Densities of states near the Fermi level of crystals that contain germanium

This page collects calculated densities of states near the Fermi level for 19 crystals that contain germanium. The calculations were carried out in FLEUR at the LDA level. Prior to these calculations, the structures were relaxed with PBEsol. Unlike the other columns, the mean atomic mass follows directly from the formula.

```
crystal        structure  DOS within 0.2 eV of the Fermi level (states/eV per atom)  mean atomic mass (u)
CoWGe              P-62m                                                      1.329                105.13
CoGe           CsCl type                                                      1.013                 65.78
Co2Ni2GePb          P3m1                                                      0.926                 85.85
Mn2CoGe            F-43m                                                      0.876                 60.36
TaGe         zinc blende                                                      0.845                126.79
TiCoGe             P-62m                                                      0.840                 59.81
CrNiGe          P6_3/mmc                                                      0.839                 61.11
Mn2CoIrGe2         P-6m2                                                      0.755                 84.38
GeSnPb2             P3m1                                                      0.604                151.44
TiNbGeC              R3m                                                      0.568                 56.35
ZrNiPt2Ge4            Pm                                                      0.510                103.82
TiWSiGe             Pmm2                                                      0.431                 83.11
GeSb2Te2Se2         R-3m                                                      0.424                104.18
TiPdGe2           Pmn2_1                                                      0.355                 74.89
Zn3Pd3GeSn            Pm                                                      0.289                 88.34
HfCuGe            I4/mmm                                                      0.276                104.89
Pd6SiGe2             P-6                                                      0.231                 90.21
W2MoSi4Ge2          Fmm2                                                      0.123                 80.14
LiGaGe            P6_3mc                                                      0.080                 49.76
```

No clear relation between density of states near the Fermi level and mean atomic mass is seen in this table.